## Worked example: density of states near the Fermi level, outward shift of the neighbours, maximum shift of a host atom and defect formation energy of point defects in crystals that contain selenium

Here 9 point defects in crystals that contain selenium are compared by their density of states near the Fermi level, outward shift of the neighbours, maximum shift of a host atom and defect formation energy, each value calculated with rVV10 as implemented in the unnamed code.

```
crystal	crystal structure	defect	DOS within 0.4 eV of the Fermi level (states/eV per atom)	mean outward shift of neighbours (Å)	max. shift of a host atom (Å)	defect formation energy (eV)
Pt5Te2Se8	P-3m1	Se-on-Pt antisite (site 2 of 3), cell of 45 atoms	0.3	0.15	0.15	1.4
Sn2TeSeS2	P1	Se-on-Sn antisite (site 3 of 4), cell of 24 atoms	0.3	0.01	0.10	1.4
PtMo3Se8	Pmm2	Mo vacancy (site 2 of 3), cell of 23 atoms	0.3	-0.22	0.61	2.0
WMo3Te6Se2	–	Mo vacancy (next to 2 Mo, 1 Se and 5 Te), sheet, cell of 23 atoms	0.4	-0.01	0.44	2.1
TaSn2Se4S2	P3m1	Ta vacancy, cell of 35 atoms	0.3	0.05	0.15	2.3
NbW3Se8	Pmm2	Se vacancy (site 1 of 4), cell of 23 atoms	0.2	-0.20	0.26	2.6
Sc2GeTe2Se2	R3m	Sc vacancy (next to 3 Se and 3 Te), cell of 27 atoms	0.3	0.01	0.59	3.2
Zr2TiSe4S2	P3m1	Se vacancy (site 2 of 4), cell of 35 atoms	0.5	0.07	0.07	3.3
NbWSe4	P-6m2	W vacancy, cell of 23 atoms	0.7	0.03	0.09	3.9
```

At the top of the range stands the Mo vacancy in PtMo3Se8, with a maximum shift of a host atom of 0.61 Å. At the bottom stands the Se vacancy in Zr2TiSe4S2, with 0.07 Å. If the rows are compared pairwise, the one with the larger outward shift of the neighbours usually has the smaller maximum shift of a host atom. Compare the Se-on-Pt antisite in Pt5Te2Se8 with the W vacancy in NbWSe4. With 0.15 Å against 0.03 Å, the Se-on-Pt antisite in Pt5Te2Se8 has the larger outward shift of the neighbours, and still its maximum shift of a host atom is larger: 0.15 Å against 0.09 Å. Turning to the Sc vacancy in Sc2GeTe2Se2 and the Se vacancy in NbW3Se8, we meet another exception. The outward shift of the neighbours is larger for the Sc vacancy in Sc2GeTe2Se2 (0.01 Å) than for the Se vacancy in NbW3Se8 (-0.20 Å), yet the maximum shift of a host atom of the Sc vacancy in Sc2GeTe2Se2 is larger, at 0.59 Å compared with 0.26 Å for the Se vacancy in NbW3Se8. If only the 3 crystals that contain sulfur are taken, the mean maximum shift of a host atom is 0.11 Å. Without them it is 0.36 Å. All defects here are neutral. Their energies refer to atoms exchanged with the pure elements.